### Films that contain tantalum: density of states near the Fermi level and work function

The density of states near the Fermi level and work function below are computed values. We got them with r2SCAN+SOC in the unnamed plane-wave code, for 8 films that contain tantalum. We didn't relax the structures in this step. They'd been relaxed with r2SCAN before.

```
crystal,crystal structure,film,DOS within 0.2 eV of the Fermi level (states/eV per atom),work function (eV)
Ta8Pt(100),I4/mmm,14.4 Å,0.9,3.953
Ta3WMo2(101),P4/mmm,6.1 Å,0.8,3.858
Zr2TaGe2(101),P4/mbm,9.9 Å,0.6,3.784
TaW2Si6(100),C2/m,15.8 Å,0.4,4.394
Ta2N(10-11),P-31m,13.4 Å,0.5,3.656
TiTaSi4(100),Amm2,8.8 Å,0.4,4.648
Ta8Au(110),I4/mmm,20.4 Å,0.9,4.814
Ta6V7(10-11),R-3m,8.5 Å,1.2,4.058
```

In this set of crystals, the work function and the density of states near the Fermi level don't show a clear connection. The work function runs from 3.656 eV for Ta2N(10-11) up to 4.814 eV for Ta8Au(110).